Distance to the site's neighbours and change in volume per atom for a set of bismuth-doped crystals

The values in the table come from r2SCAN calculations in VASP and give the distance to the site's neighbours and change in volume per atom of 12 bismuth-doped crystals.

| crystal | crystal structure | defect | mean distance to neighbours (Å) | change in volume (%) |
|---|---|---|---|---|
| TlPbI3 | Cmcm | Bi-doped, cell of 30 atoms | 3.200 | 0.543 |
| Ag2Te | P2_1/c | Bi-doped, cell of 24 atoms | 2.986 | -0.164 |
| PtSn | NiAs type | Bi-doped, cell of 32 atoms | 2.828 | 0.841 |
| ZnCd3Se2S2 | P3m1 | Bi-doped, cell of 32 atoms | 2.804 | 1.412 |
| Hg4TeS3 | P-43m | Bi-doped, cell of 32 atoms | 2.777 | 0.578 |
| CdPbSe2 | P6_3mc | Bi-doped, cell of 32 atoms | 2.774 | -0.465 |
| SiGe2 | I-4m2 | Bi-doped, cell of 30 atoms | 2.705 | 2.540 |
| SiGe3 | Cm | Bi-doped, cell of 36 atoms | 2.694 | 2.709 |
| SiS2 | P2_1/c | Bi-doped, cell of 36 atoms | 2.613 | 3.896 |
| TiTaCN | R3m | Bi-doped, cell of 28 atoms | 2.359 | 3.710 |
| ZnSnO3 | R32 | Bi-doped, cell of 40 atoms | 2.340 | 4.279 |
| GeO2 | P4_2/mnm | Bi-doped, cell of 24 atoms | 2.131 | 7.850 |

- The change in volume per atom ranges from -0.465 % for Bi-doped CdPbSe2 to 7.850 % for Bi-doped GeO2.
- Where the change in volume per atom is larger, the distance to the site's neighbours is mostly smaller.
- Compared with Bi-doped CdPbSe2, Bi-doped PtSn has a larger change in volume per atom, 0.841 % against -0.465 %, but a distance to the site's neighbours that is larger, 2.828 Å against 2.774 Å.
- The mean change in volume per atom is 4.366 % among the 3 crystals that contain germanium and 1.626 % among the others.